For 11 crystals of space group P4/nmm I computed the density and mean nearest-neighbour distance with PBEsol. The calculations were carried out in VASP 6.6.1, and the table summarizes the results. The mean atomic mass follows from the formula and does not depend on the calculations.

| crystal | mean atomic mass (u) | density (g/cm³) | mean nearest-neighbour distance (Å) |
|---|---|---|---|
| Na2ScH4ClO4 | 16.20 | 2.09 | 1.41 |
| CaClF | 31.51 | 3.13 | 2.54 |
| KYTiO4 | 34.27 | 4.31 | 2.05 |
| ZnCdO2 | 52.45 | 6.07 | 2.12 |
| CuSnO2 | 53.56 | 5.62 | 2.09 |
| Li4Ag2BiSb | 71.78 | 6.72 | 2.86 |
| VPdGe | 76.66 | 8.75 | 2.56 |
| LiMgBi | 80.08 | 5.87 | 2.88 |
| BaMg2Sb2 | 85.89 | 4.84 | 3.02 |
| TbTe2 | 138.04 | 8.13 | 3.14 |
| SmBiTe | 162.31 | 8.92 | 3.17 |

The mean nearest-neighbour distance ranges from 1.41 Å for Na2ScH4ClO4 to 3.17 Å for SmBiTe. As a rule, though not without exception, a crystal with a higher mean atomic mass also has a larger mean nearest-neighbour distance here. This does not hold for CuSnO2 and CaClF. Although CuSnO2 has the higher mean atomic mass (53.56 u against 31.51 u), its mean nearest-neighbour distance (2.09 Å) is smaller than that of CaClF (2.54 Å). Calculations of this kind do not show whether all of these crystals can be made, and some of them exist only on paper.